**Crystals of space group C222 that contain oxygen, effective electron mass, band gap, density and lattice parameter a**

Below are effective electron mass, band gap, density and lattice parameter a of 8 crystals of space group C222 that contain oxygen, calculated with PBEsol using VASP.

<table>
<tr><th>crystal</th><th>electron mass (mₑ)</th><th>band gap (eV)</th><th>density (g/cm³)</th><th>a (Å)</th></tr>
<tr><td>ZrHfTiSnO8</td><td>2.0</td><td>3.06</td><td>5.86</td><td>5.535</td></tr>
<tr><td>ZrHf2GeO8</td><td>1.2</td><td>3.95</td><td>6.88</td><td>5.515</td></tr>
<tr><td>ZrTi3O8</td><td>0.6</td><td>2.24</td><td>4.16</td><td>5.405</td></tr>
<tr><td>ZrHf2O6</td><td>0.6</td><td>4.59</td><td>4.08</td><td>6.135</td></tr>
<tr><td>Zr3HfO8</td><td>0.6</td><td>3.97</td><td>5.69</td><td>5.648</td></tr>
<tr><td>Hf2CO6</td><td>0.6</td><td>4.39</td><td>4.91</td><td>5.762</td></tr>
<tr><td>ZrHfSn2O8</td><td>0.5</td><td>3.21</td><td>6.28</td><td>5.597</td></tr>
<tr><td>ZrGe3O8</td><td>0.4</td><td>2.56</td><td>5.28</td><td>5.345</td></tr>
</table>

ZrHf2O6 has the largest band gap (4.59 eV), ZrTi3O8 the smallest (2.24 eV). The band gap and the lattice parameter a tend to move together: larger band gap, larger lattice parameter a. An exception: ZrHf2GeO8 has a larger band gap than ZrHfTiSnO8 (3.95 eV, 3.06 eV), and still its lattice parameter a is smaller (5.515 Å, 5.535 Å).

Measured band gaps are usually larger than those calculated with PBEsol. Not all of these crystals are known to be makeable, and some exist only as calculations. These results don't settle that.